This table collects calculated maximum atomic spin moment and outward shift of the neighbours for 10 point defects in crystals that contain fluorine. The calculations were carried out in VASP 6.6.1 with PBE.

\begin{tabular}{lrrrr}
\hline
crystal & crystal structure & defect & max. spin moment of an atom (μB) & mean outward shift of neighbours (Å) \\
\hline
MnZnF4 & Cmmm & F vacancy (next to 2 Mn and 1 Zn), cell of 23 atoms & 4.56 & -0.386 \\
MgMnF4 & Cmmm & Mg-on-Mn antisite, cell of 24 atoms & 4.58 & -0.086 \\
AlF3 & R-3c & F vacancy, cell of 31 atoms & 0.08 & -0.030 \\
MgF2 & rutile & F vacancy, +1.5\% biaxial strain in the (001) plane, cell of 23 atoms & 0.04 & 0.019 \\
MnCoF4 & Cmm2 & Mn-on-Co antisite, cell of 24 atoms & 4.55 & 0.046 \\
LiBiF6 & R-3 & Li vacancy, cell of 31 atoms & 0.09 & 0.062 \\
LiF & rock salt & Li vacancy, cell of 31 atoms & 0.08 & 0.096 \\
Na2LiF3 & P-3m1 & Li vacancy, cell of 23 atoms & 0.14 & 0.152 \\
KBe2BO3F2 & R32 & K vacancy, cell of 35 atoms & 0.10 & 0.177 \\
K2NiF4 & I4/mmm & Ni vacancy, cell of 27 atoms & 1.35 & 0.276 \\
\hline
\end{tabular}

Looking at the outward shift of the neighbours, the two ends of the range are the Ni vacancy in K2NiF4 at 0.276 Å and the F vacancy in MnZnF4 at −0.386 Å. In this table there is no clear relationship between the maximum atomic spin moment and the outward shift of the neighbours. Although the maximum atomic spin moment of the F vacancy in MnZnF4 (4.56 μB) is very close to that of the Mg-on-Mn antisite in MgMnF4 (4.58 μB), the outward shift of the neighbours is quite different: −0.386 Å against −0.086 Å. Averaged over the 3 crystals that contain manganese, the outward shift of the neighbours is −0.142 Å, compared with 0.107 Å for the rest.